## Computed elastic constant C12, minimum optical phonon frequency and maximum zone-centre phonon frequency without LO shift for crystals of space group P3m1

The table lists the elastic constant C12, minimum optical phonon frequency and maximum zone-centre phonon frequency without LO shift of 17 crystals of space group P3m1. All values were calculated with r2SCAN in the unnamed plane-wave code.

```
crystal      C12 (GPa)  min. optical phonon at Γ (cm⁻¹)  max. phonon at Γ, no LO shift (cm⁻¹)
HgPbTeSe          28.7                            11.73                                   150
AlGa3In2Sb6       32.7                            26.63                                   316
Hg3TeS2           39.3                            14.06                                   268
Al3SbAs2          39.8                            57.47                                   374
GaIn5SbAs5        40.6                            26.14                                   241
Cd2HgS3           49.1                            25.53                                   290
AlAgS2            54.0                            34.42                                   445
HfTi3Al2C2        64.2                            81.89                                   636
Al5GaP3N3         71.0                            66.42                                   769
Al5GaAs3N3        71.2                            49.93                                   738
ZrAl2W3C2        100.5                            64.49                                   659
GaIn3N4          109.1                            65.80                                   670
Al3CoRh          109.2                           187.43                                   385
TaWGe            112.4                            87.29                                   256
TiMoSi           118.5                           150.39                                   430
AgRhIr2          170.7                            64.01                                   218
TiTaMo           173.6                           162.25                                   217
```

As a rule, a higher elastic constant C12 goes with a higher minimum optical phonon frequency in this table. An exception is AgRhIr2. Its elastic constant C12 of 170.7 GPa is higher than the 64.2 GPa of HfTi3Al2C2. Its minimum optical phonon frequency of 64.01 cm⁻¹ is lower than the 81.89 cm⁻¹ of HfTi3Al2C2. Take the 3 crystals that contain antimony. Their elastic constants C12 average 37.7 GPa. The remaining crystals average 90.8 GPa. Compare AgRhIr2 with TiTaMo. The elastic constant C12 is almost equal, 170.7 GPa against 173.6 GPa. The minimum optical phonon frequency is not, 64.01 cm⁻¹ against 162.25 cm⁻¹. TiTaMo has the highest elastic constant C12, with 173.6 GPa. HgPbTeSe has the lowest, with 28.7 GPa.